Point defects in crystals that contain magnesium: calculated distance to the site's neighbours and change in volume per atom

The following table summarizes the distance to the site's neighbours and change in volume per atom calculated for 18 point defects in crystals that contain magnesium, where every calculation used LDA in CP2K.

```
crystal      crystal structure                                                                defect  mean distance to neighbours (Å)  change in volume (%)
MgSi2B2                   Pnnm                                                                 25% N                           1.6258                −10.18
MgZnO2                    P3m1                                                                25% Ga                           1.9688                  1.89
MgHgS2                     R3m  Al-doped, +1.5% biaxial strain in the (0001) plane, cell of 28 atoms                           2.2730                 −0.77
Mg3Zn5S8                    Pm                                            Al-doped, cell of 32 atoms                           2.2966                  1.13
MgO2                      Pa-3                                            Bi-doped, cell of 48 atoms                           2.3297                  3.96
MgZn5O6                     R3                                                              16.7% Cl                           2.4174                 12.29
MgGeP2                   I-42d                                                                25% Ag                           2.4447                 −1.52
MgCdS2                    R-3m                                            In-doped, cell of 28 atoms                           2.6689                  0.58
MgPbSeS                  P-6m2                      25% Al, +1.6% biaxial strain in the (0001) plane                           2.7237                  1.35
MgSc2Se4              I4_1/amd                                            Bi-doped, cell of 28 atoms                           2.7432                  2.52
Mg2Ge             antifluorite                                            In-doped, cell of 24 atoms                           2.7876                  0.97
Mg2Pb             antifluorite                                                                25% Al                           2.8504                 −2.12
Mg3Pb4Se4S3                R3m                                                                25% Sn                           2.9219                 −0.66
LaMgNi4                  F-43m                                            Cd-doped, cell of 24 atoms                           2.9269                  0.41
LaMg3                    Fm-3m                                            Zr-doped, cell of 32 atoms                           3.0234                 −2.14
Mg4CdS5                    R3m                                                                 20% I                           3.0354                 11.13
Mg                         hcp                                                              2.78% Si                           3.0951                 −1.48
Mg2Sc                 P6_3/mmc                                                              6.25% Al                           3.1180                 −1.53
```

Comparing the change in volume per atom with the distance to the site's neighbours, we find no clear trend in this table. The distance to the site's neighbours ranges from 1.6258 Å for MgSi2B2 with 25% N to 3.1180 Å for Mg2Sc with 6.25% Al.